**Minimum direct gaps for a set of crystals that contain sulfur**

The table lists minimum direct gaps for 14 crystals that contain sulfur, calculated with r2SCAN in GPAW 26.7.0. Relaxation of the structures had been done separately with r2SCAN+rVV10. The mean atomic mass follows directly from the composition and is not a calculation result.

```
crystal     structure  minimum direct gap (eV)  mean atomic mass (u)
Pb2SeS         P4/nmm                    0.536                131.36
PbS            P6_3mc                    0.612                119.63
ZrHf2Se5S        P3m1                    1.416                 97.24
SnS              Pnma                    1.290                 75.38
Mo4TeSe3S4         Pm                    1.274                 73.05
TiPt2S6         P-31m                    1.036                 70.04
Ge2SeS         Pmn2_1                    1.259                 64.07
WMo3S8           Pmm2                    1.630                 60.68
TiSn2S6         P-31m                    0.564                 53.07
GeS              Pnma                    1.272                 52.34
Ni2P2Se3S3         R3                    1.411                 51.24
SnPS3             R-3                    1.952                 49.17
BS               R-3m                    3.394                 21.44
HS           P4_12_12                    3.973                 16.53
```

The minimum direct gap ranges from 0.536 eV for Pb2SeS to 3.973 eV for HS. The data show a tendency for minimum direct gap to decrease as mean atomic mass increases: entries with a higher mean atomic mass mostly have a smaller minimum direct gap. ZrHf2Se5S and TiSn2S6 do not follow this tendency. ZrHf2Se5S has the higher mean atomic mass (97.24 u against 53.07 u), but its minimum direct gap is larger (1.416 eV against 0.564 eV). Likewise, SnS has a higher mean atomic mass than Ge2SeS (75.38 u against 64.07 u) and yet a minimum direct gap that is larger (1.290 eV against 1.259 eV).

Limitation: calculations like these say nothing about whether every crystal listed can be made. Several exist only on paper.